## Density of states near the Fermi level and volume per atom of crystals with the fluorite structure

The density of states near the Fermi level and volume per atom shown here were obtained from PBE calculations in Quantum ESPRESSO for 12 crystals with the fluorite structure.

```
crystal,DOS within 0.2 eV of the Fermi level (states/eV per atom),volume per atom (Å³)
AuBi2,0.3,29.507
AuSn2,0.6,26.258
IrSn2,0.5,22.217
ScCl2,1.9,21.752
IrMo2,1.0,18.179
RhMo2,1.2,17.837
TiSi2,1.1,17.531
CoMo2,1.4,15.664
LaH2,0.3,15.086
CuRu2,1.6,15.080
CoSi2,0.3,12.815
SnO2,0.0,11.381
```

Across the table, the density of states near the Fermi level did not follow the volume per atom in any clear way. LaH2 and CuRu2 had almost the same volume per atom (15.086 Å³ and 15.080 Å³), but their density of states near the Fermi level differed clearly, at 0.3 states/eV per atom and 1.6 states/eV per atom. AuBi2 had the largest volume per atom of all the crystals, 29.507 Å³, whereas the volume per atom of SnO2 was the smallest, 11.381 Å³. The series CoMo2 15.664 Å³, RhMo2 17.837 Å³, IrMo2 18.179 Å³ replaced one element by the member below it in the same group, and each replacement raised the volume per atom.

As a rule, PBE overestimates volumes a little, so the densities it gives come out slightly low.